The table below gives the band gap and lattice parameter a of 7 crystals of space group P4/nbm. All values were obtained from PBE calculations carried out in VASP.

| crystal | band gap (eV) | a (Å) |
|---|---|---|
| AuBi4 | 0.0 | 6.9007 |
| Hf4AlGa | 0.0 | 6.7660 |
| NiBi4 | 0.0 | 6.5890 |
| ZrTiS4 | 0.3 | 6.2957 |
| ZrHfSe4 | 0.4 | 6.6631 |
| ZrHfS4 | 0.8 | 6.3261 |
| ZrHfO4 | 3.8 | 5.1344 |

- In general, the band gap tends to be smaller where the lattice parameter a is larger.
- This tendency is not without exceptions. ZrHfSe4 has a larger lattice parameter a than NiBi4 (6.6631 Å against 6.5890 Å), yet its band gap is larger (0.4 eV against 0.0 eV).
- In the series ZrHfO4 3.8 eV, ZrHfS4 0.8 eV, ZrHfSe4 0.4 eV, in which a single element is replaced by the next one down its group, the band gap decreases at each step.

Calculations with PBE usually give band gaps smaller than the measured ones, and the values here should be read with this in mind.